## Results for crystals of space group Pm-3m: volume per atom and density

The table lists volume per atom and density for 18 crystals of space group Pm-3m, calculated with PBE in VASP. The atomic mass column needs no calculation. Each value derives from the formula.

```
crystal    volume per atom (Å³)  mean atomic mass (u)  density (g/cm³)
Na3BrO                     19.6                    33              2.8
NbC4                       14.5                    28              3.2
CuMoH6                      8.6                    21              4.0
CsBe3Ag                    20.8                    54              4.3
C3BrN                       9.9                    26              4.4
Al4Pt                      21.9                    61              4.6
ScSn3Se                    34.4                    96              4.6
Y4N                        24.7                    74              5.0
KCu3C                      14.5                    48              5.6
In3B2H3                    13.7                    46              5.6
Cu3OF3                     11.1                    38              5.6
Sr2Tl3                     46.3                   158              5.7
Eu                         42.4                   152              6.0
Zr3RhMo                    24.0                    95              6.5
Zr3TiN4                    11.6                    47              6.8
Ti4W                       18.1                    75              6.9
Li3Ta2Sb3                  21.8                    94              7.1
W3Ge2                      19.7                   139             11.8
```

Of all entries, CuMoH6 shows the smallest volume per atom, 8.6 Å³, and Sr2Tl3 the largest volume per atom, 46.3 Å³. Sorting by volume per atom roughly sorts by mean atomic mass too: the larger the volume per atom, the higher the mean atomic mass, on the whole. Not every pair follows the rule. The volume per atom of Y4N is larger than that of W3Ge2, 24.7 Å³ against 19.7 Å³, yet its mean atomic mass, 74 u, is lower than that of W3Ge2, 139 u. The crystals Na3BrO and W3Ge2 have nearly the same volume per atom, 19.6 Å³ and 19.7 Å³, but clearly different mean atomic masses, 33 u and 139 u.